Calculated ionisation energy, minimum direct gap and electron affinity for films that contain silicon

Each of the 8 films that contain silicon in this table has its ionisation energy, minimum direct gap and electron affinity given, calculated with r2SCAN+rVV10 in VASP. All structures were first relaxed with PBE. The calculations here then started from them.

```
crystal         crystal structure              film  ionisation energy (eV)  minimum direct gap (eV)  electron affinity (eV)
SiO2(0001)                 P3_121            11.0 Å                   8.729                    4.200                     4.6
MgSiO3(10-11)                 R-3             7.9 Å                   5.827                    3.707                     2.1
SiC(10-10)               wurtzite   8.0 Å, H-capped                   5.187                    3.578                     1.8
SnSiO4(010)                  Cmmm             6.5 Å                   7.895                    2.030                     5.9
TiSiO4(100)                  Cmmm            12.6 Å                   8.009                    1.764                     6.2
TiSi3C4(11-20)               P3m1             7.8 Å                   4.878                    0.993                     3.9
SiGe3(10-10)               P6_3mc  13.9 Å, H-capped                   4.521                    0.825                     3.7
SiSn(0001)                  P-6m2   7.0 Å, H-capped                   4.715                    0.636                     4.1
```

Crystals with a higher ionisation energy mostly have a larger minimum direct gap too. Compare TiSiO4(100) and MgSiO3(10-11). The ionisation energy of TiSiO4(100) is higher, 8.009 eV against 5.827 eV, but its minimum direct gap is smaller: 1.764 eV against 3.707 eV. The minimum direct gap ranges from 0.636 eV for SiSn(0001) up to 4.200 eV for SiO2(0001). Split the table: 4 crystals contain oxygen. Their mean minimum direct gap is 2.925 eV, against 1.508 eV for the rest.